# Crystals of space group Fmm2: calculated band gap, volume per atom and density

For 14 crystals of space group Fmm2, we calculated the band gap, volume per atom and density using LDA as implemented in CP2K, and the results are collected here.

| crystal | band gap (eV) | volume per atom (Å³) | density (g/cm³) |
|---|---|---|---|
| BAs | 0.0 | 18.173 | 3.92 |
| SiGe4Sn3 | 0.0 | 25.437 | 5.51 |
| AlB2As3 | 0.0 | 20.409 | 3.71 |
| GaIn3Sb2As2 | 0.0 | 29.109 | 5.76 |
| Si3CO8 | 6.6 | 15.214 | 2.04 |
| B8SbN7 | 0.8 | 10.210 | 3.11 |
| AlB2P3 | 0.0 | 18.166 | 2.16 |
| Si2Ge2Sn3Pb | 0.0 | 26.823 | 5.92 |
| Al3BAs2P2 | 0.9 | 18.596 | 3.39 |
| MgCu2SiSe2S2 | 1.1 | 19.505 | 4.27 |
| AlCu2Sn3 | 0.0 | 18.357 | 7.69 |
| Si2Ge3Sn3 | 0.0 | 25.103 | 5.21 |
| Si3SnO8 | 3.8 | 19.433 | 2.36 |
| B8AsN7 | 1.8 | 9.741 | 2.76 |

- The volume per atom ranges from 9.741 Å³ for B8AsN7 to 29.109 Å³ for GaIn3Sb2As2.
- As a general tendency, the volume per atom is larger in crystals whose density is higher.
- The trend does not hold for AlCu2Sn3 and AlB2As3. Although AlCu2Sn3 has the higher density (7.69 g/cm³ versus 3.71 g/cm³), its volume per atom of 18.357 Å³ is smaller than the 20.409 Å³ of AlB2As3.
- In g/cm³, the density equals 1.6605 times the mean atomic mass (in u) divided by the volume per atom (in Å³).
- On average, the volume per atom is 25.788 Å³ for the 3 crystals that contain germanium and 17.901 Å³ for the others.